**Computed mean nearest-neighbour distance and electron affinity for films with (100) faces that contain arsenic**

Here are 8 films with (100) faces that contain arsenic, each with its mean nearest-neighbour distance and electron affinity. The numbers come from calculations with PBEsol, run in Quantum ESPRESSO.

\begin{tabular}{lrrrr}
\hline
crystal & crystal structure & film & mean nearest-neighbour distance (Å) & electron affinity (eV) \\
\hline
GaInAs2(100) & Pmn2\_1 & 4.2 Å & 2.457 & 3.68 \\
Ga3Sb2As(100) & I-4m2 & 4.2 Å & 2.513 & 4.07 \\
Al3In2As5(100) & I-4m2 & 4.1 Å & 2.450 & 3.75 \\
Ca4SbAsO(100) & I4mm & 4.6 Å & 2.518 & 1.71 \\
TaAs(100) & I4\_1md & 3.4 Å & 2.515 & 4.87 \\
AlIn2As3(100) & I-4m2 & 6.3 Å & 2.550 & 4.76 \\
B3Sb2As(100) & Imm2 & 3.6 Å & 2.053 & 4.21 \\
In5Sb2As3(100) & I-4m2 & 8.9 Å & 2.680 & 4.02 \\
\hline
\end{tabular}

Sorting the crystals by mean nearest-neighbour distance does not sort them by electron affinity in any recognisable way. The mean nearest-neighbour distance spans a range from 2.053 Å for B3Sb2As(100) to 2.680 Å for In5Sb2As3(100).